**Band gap and effective hole mass calculated for crystals of space group P3m1**

Using CP2K, we computed the band gap and effective hole mass of 6 crystals of space group P3m1 at the LDA level. The results are listed in the table. The mean atomic mass is determined by the composition and is therefore not an outcome of the calculations.

<table>
<tr><th>crystal</th><th>band gap (eV)</th><th>mean atomic mass (u)</th><th>hole mass (mₑ)</th></tr>
<tr><td>Si7Ge5</td><td>0.415</td><td>46.65</td><td>0.16</td></tr>
<tr><td>AlGa2Sb3</td><td>0.361</td><td>88.62</td><td>0.07</td></tr>
<tr><td>SiSeS</td><td>0.530</td><td>46.37</td><td>0.51</td></tr>
<tr><td>Mo4Te7Se</td><td>0.357</td><td>113.00</td><td>1.22</td></tr>
<tr><td>ScAl2InAs4</td><td>0.549</td><td>64.18</td><td>0.29</td></tr>
<tr><td>YGeSb3Te7</td><td>0.307</td><td>118.33</td><td>0.09</td></tr>
</table>

The largest band gap in the table belongs to ScAl2InAs4 (0.549 eV) and the smallest band gap to YGeSb3Te7 (0.307 eV). A larger band gap is, for most of the crystals, accompanied by a lower mean atomic mass. Comparing ScAl2InAs4 and Si7Ge5 shows a deviation from this behaviour, since ScAl2InAs4 combines a larger band gap (0.549 eV against 0.415 eV) with a mean atomic mass that is higher (64.18 u against 46.65 u).